**Calculated minimum optical phonon frequency, Young's modulus and Debye temperature for crystals of space group Cm that contain antimony**

We calculated minimum optical phonon frequency, Young's modulus and Debye temperature for 10 crystals of space group Cm that contain antimony with PET-OMat-S, using UPET. The table gives the results.

```
crystal       min. optical phonon at Γ (cm⁻¹)  Young's modulus (GPa)  elastic Debye temperature (K)
In4AuSb5                                   29                  23.12                         120.88
Ge2BiSb3Te8                                14                  24.54                         124.23
Na5Sb5P6H2                                 44                  30.60                         213.00
In5BiSb4                                   14                  36.76                         156.67
AlIn4SbAs5P                                36                  40.65                         191.98
In4SbAsP2                                  37                  63.89                         239.16
Ga3In2Sb3As2                               38                  64.24                         233.81
Al2Ga3Sb3N2                                48                  76.36                         284.05
Al2Ga3Sb3P2                                52                  84.94                         309.99
Al2Ni3Sb2                                 102                 136.86                         361.87
```

The Debye temperature ranges from 120.88 K for In4AuSb5 to 361.87 K for Al2Ni3Sb2. Where the Debye temperature is higher, the Young's modulus is mostly higher as well. Against this tendency, Na5Sb5P6H2 has a higher Debye temperature than In5BiSb4 (213.00 K against 156.67 K) and still a lower Young's modulus (30.60 GPa against 36.76 GPa). The 4 crystals that contain aluminium have a mean Debye temperature of 286.97 K, the others one of 181.29 K.